Minimum optical phonon frequency and maximum zone-centre phonon frequency without LO shift of crystals of space group P3m1 that contain nitrogen

Listed below are 7 crystals of space group P3m1 that contain nitrogen with their minimum optical phonon frequency and maximum zone-centre phonon frequency without LO shift, as calculated with PET-OMat-S in UPET 0.3.1.

\begin{tabular}{lrr}
\hline
crystal & min. optical phonon at Γ (cm⁻¹) & max. phonon at Γ, no LO shift (cm⁻¹) \\
\hline
ScGa2B3N6 & -100.44 & 1155 \\
ScAlB2N4 & -122.71 & 1154 \\
TiRu3CN3 & -118.67 & 644 \\
NbCrW3N5 & -35.91 & 633 \\
WMo3N4 & 56.97 & 612 \\
TiCrN2 & 140.10 & 564 \\
Ga8Sb3As4N & -48.50 & 549 \\
\hline
\end{tabular}

The table showed a tendency for crystals of higher minimum optical phonon frequency to have a lower maximum zone-centre phonon frequency without LO shift. Not every crystal followed this tendency. WMo3N4, with a minimum optical phonon frequency of 56.97 cm⁻¹, had a higher minimum optical phonon frequency than Ga8Sb3As4N (−48.50 cm⁻¹), yet its maximum zone-centre phonon frequency without LO shift of 612 cm⁻¹ was higher than the 549 cm⁻¹ of Ga8Sb3As4N. The highest minimum optical phonon frequency was calculated for TiCrN2, at 140.10 cm⁻¹, and the lowest minimum optical phonon frequency for ScAlB2N4, at −122.71 cm⁻¹.

A negative entry among the tabulated phonon frequencies marked an imaginary mode and meant that the structure was not stable in this form.